Table of band gaps: crystals of space group P-43m

For this sheet I ran WC calculations in Elk on 14 crystals of space group P-43m. The table gives the resulting band gaps. I took the crystal structures from earlier relaxations with r2SCAN. The mean atomic mass is not a result of my calculations. It follows directly from the formula.

\begin{tabular}{lrr}
\hline
crystal & band gap (eV) & mean atomic mass (u) \\
\hline
Be4SeS3 & 2.51 & 26.40 \\
Al3GaP4 & 1.51 & 34.32 \\
AlGa3P4 & 1.49 & 45.01 \\
Ge5C3 & 0.00 & 49.90 \\
Zn4SeS3 & 1.69 & 54.58 \\
Zn3CdS4 & 1.61 & 54.60 \\
Cu4ICl3 & 0.52 & 60.93 \\
AlIn3P4 & 1.09 & 61.92 \\
ZnCd3S4 & 1.11 & 66.36 \\
Cd4SeS3 & 0.75 & 78.10 \\
Cu4I3Cl & 0.79 & 83.79 \\
In4SbP3 & 0.00 & 84.25 \\
Cd4Se3S & 0.49 & 89.83 \\
In4SbAs3 & 0.00 & 100.73 \\
\hline
\end{tabular}

Of the crystals in the table, 3 contain indium. Their mean band gap is 0.36 eV, against 1.13 eV for the remaining ones. In most cases, the crystal with the higher mean atomic mass has the smaller band gap. Not every pair follows this. For ZnCd3S4 the mean atomic mass is 66.36 u and for Ge5C3 it is 49.90 u, so ZnCd3S4 has the higher mean atomic mass, yet the band gap of ZnCd3S4, 1.11 eV, is larger than that of Ge5C3, 0.00 eV.